# Calculated formation energy, density of states near the Fermi level, density and mean nearest-neighbour distance for crystals that contain hafnium

Here, 8 crystals that contain hafnium are listed with their formation energy, density of states near the Fermi level, density and mean nearest-neighbour distance. Each value was computed with PBEsol in VASP.

| crystal | formation energy (eV/atom) | DOS within 0.2 eV of the Fermi level (states/eV per atom) | density (g/cm³) | mean nearest-neighbour distance (Å) |
|---|---|---|---|---|
| HfTi8 (Amm2) | 0.0185 | 1.0 | 6.1 | 2.6791 |
| HfTi (Pmm2) | 0.0070 | 0.9 | 9.9 | 2.7855 |
| HfRu2N3 (P-3m1) | -0.3527 | 0.6 | 11.7 | 2.1376 |
| Hf2TaNbGe4 (Pmmm) | -0.3541 | 0.5 | 11.1 | 2.6595 |
| HfVSi2 (Pmmm) | -0.3892 | 0.7 | 8.0 | 2.6162 |
| ZrHfRu4Si4 (P4/mmm) | -0.7851 | 0.4 | 8.6 | 2.4774 |
| HfTiNb2N4 (Pmm2) | -1.5988 | 0.4 | 9.3 | 2.1611 |
| Hf2ZnCuO6 (R3) | -2.4526 | 0.4 | 8.5 | 2.0305 |

Crystals with a higher density of states near the Fermi level tend to have a higher formation energy as well. This is a general trend and not a strict rule. Comparing HfVSi2 and HfRu2N3 shows an exception. The density of states near the Fermi level is higher for HfVSi2 (0.7 states/eV per atom) than for HfRu2N3 (0.6 states/eV per atom). The formation energy, however, is lower for HfVSi2 (-0.3892 eV/atom) than for HfRu2N3 (-0.3527 eV/atom).